## Band gaps of crystals of space group Cm

The table below gives the band gaps of 6 crystals of space group Cm, calculated with HSE06@PBE in GPAW. The structures used here come from an earlier relaxation with r2SCAN. The mean atomic mass comes from the formula of each crystal rather than from the calculations.

```
crystal     mean atomic mass (u)  band gap (eV)
MgZnGe2O6                     33            2.3
Si14GeSn                      37            0.8
W3MoO12                       52            2.8
Si5Ge3Sn2                     60            0.6
La3LuO6                       69            5.8
Zn2BeHg3S6                    78            1.5
```

The band gap ranges from 0.6 eV for Si5Ge3Sn2 to 5.8 eV for La3LuO6. In this table, the band gap and the mean atomic mass show no clear relation to each other. On average, the band gap is 3.6 eV for the 3 crystals that contain oxygen, and 1.0 eV for the rest.